This table covers 12 crystals of space group Pm-3m that contain nitrogen. For each crystal it gives lattice parameter a and bulk modulus. The values come from PET-OMAD-S calculations run in UPET 0.3.1.

| crystal | a (Å) | bulk modulus (GPa) |
|---|---|---|
| HfV3N4 | 4.21 | 328.2 |
| HfNb3CN3 | 4.42 | 279.1 |
| ZrHf3N4 | 4.51 | 263.1 |
| ScTi3N4 | 4.26 | 244.2 |
| ScHf3N4 | 4.48 | 242.2 |
| ScZr3N4 | 4.53 | 237.3 |
| Zr4CN3 | 4.58 | 231.6 |
| Sc3NbN4 | 4.42 | 229.6 |
| YGa3N4 | 4.45 | 166.2 |
| La4PN3 | 5.50 | 141.1 |
| La3InN | 5.10 | 66.3 |
| Ca3TlN | 4.88 | 51.9 |

The bulk modulus ranges from 51.9 GPa for Ca3TlN to 328.2 GPa for HfV3N4. As a rule, the lattice parameter a is smaller in crystals whose bulk modulus is higher. ZrHf3N4 and Sc3NbN4 are an example of an exception. Although the bulk modulus of ZrHf3N4 is higher, at 263.1 GPa against 229.6 GPa, its lattice parameter a is larger, at 4.51 Å against 4.42 Å. The comparison of ScZr3N4 with YGa3N4 gives another exception. ScZr3N4 reaches the higher bulk modulus of the two, with 237.3 GPa for ScZr3N4 and 166.2 GPa for YGa3N4. For lattice parameter a, the value of ScZr3N4 is larger, with 4.53 Å for ScZr3N4 and 4.45 Å for YGa3N4. The series ScTi3N4 244.2 GPa, ScZr3N4 237.3 GPa, ScHf3N4 242.2 GPa replaces one element by the next one down its group. The bulk modulus does not change in one direction along it.